Table of band gap and effective hole mass across crystals of space group Cm

For 13 crystals of space group Cm we calculated the band gap and effective hole mass with PBEsol, using CP2K. The results are collected in the table below. Keep in mind that the geometries come from an earlier relaxation with r2SCAN. Do not count the mean atomic mass among the computed results. It is fixed by the formula.

| crystal | band gap (eV) | hole mass (mₑ) | mean atomic mass (u) |
|---|---|---|---|
| TaVMoO8 | 1.002 | 2.279 | 41.4 |
| Ta4Nb2O15 | 2.742 | 1.935 | 54.7 |
| ZrHfTi2O8 | 2.659 | 1.710 | 41.1 |
| Pb4TeSO10 | 1.650 | 1.567 | 71.8 |
| Si7GeC8 | 2.100 | 0.737 | 22.8 |
| Si7SnC8 | 1.575 | 0.705 | 25.7 |
| Zr3Hf3SN6O2 | 1.255 | 0.659 | 63.8 |
| Zr3Hf3S2N6O | 1.205 | 0.597 | 64.9 |
| Hg2PbTe2Se | 0.347 | 0.489 | 157.1 |
| ZrHfSN2 | 0.925 | 0.462 | 66.0 |
| Cd2PbTe2Se | 0.968 | 0.454 | 127.7 |
| CdCu2SiSeS3 | 0.737 | 0.402 | 55.3 |
| AlGa2In2P5 | 1.222 | 0.201 | 55.1 |

The largest band gap in the table belongs to Ta4Nb2O15, and the smallest band gap belongs to Hg2PbTe2Se. In most rows, a larger band gap is paired with a larger effective hole mass. Treat this as a tendency, not a rule. A counterexample: Si7GeC8 (band gap 2.100 eV, effective hole mass 0.737 mₑ) and TaVMoO8 (band gap 1.002 eV, effective hole mass 2.279 mₑ). The band gap of Si7GeC8 is larger, yet its effective hole mass is smaller. The mean band gap is 0.684 eV among the 3 crystals that contain selenium and 1.633 eV among those that do not.